# Computed density of states near the Fermi level and work function of films with (11-20) faces

For 8 films with (11-20) faces, the density of states near the Fermi level and work function given below were computed with Quantum ESPRESSO 7.5 at the LDA level. The crystal structures were relaxed beforehand with PBEsol.

```
crystal,crystal structure,film,DOS within 0.2 eV of the Fermi level (states/eV per atom),work function (eV)
Al3NiCu(11-20),P3m1,6.1 Å,0.36,4.795
Ni2AsP(11-20),P-6m2,7.0 Å,0.43,5.233
TaMoCN(11-20),P-6m2,10.8 Å,0.46,3.748
TaC(11-20),–,"11 Å, C at the surface",0.60,4.353
ZrMoN2(11-20),P-6m2,7.3 Å,0.61,4.057
ZrWC(11-20),P3m1,7.8 Å,0.71,3.621
Y2C(11-20),–,"7 Å, Y at the surface",0.92,2.941
Ni3Cu2Pt(11-20),–,"7 Å, Pt at the surface",1.35,5.380
```

Within this table, no clear relation between the work function and the density of states near the Fermi level is apparent. Among the crystals considered, Ni3Cu2Pt(11-20) has the highest density of states near the Fermi level (1.35 states/eV per atom), while Al3NiCu(11-20) has the lowest (0.36 states/eV per atom).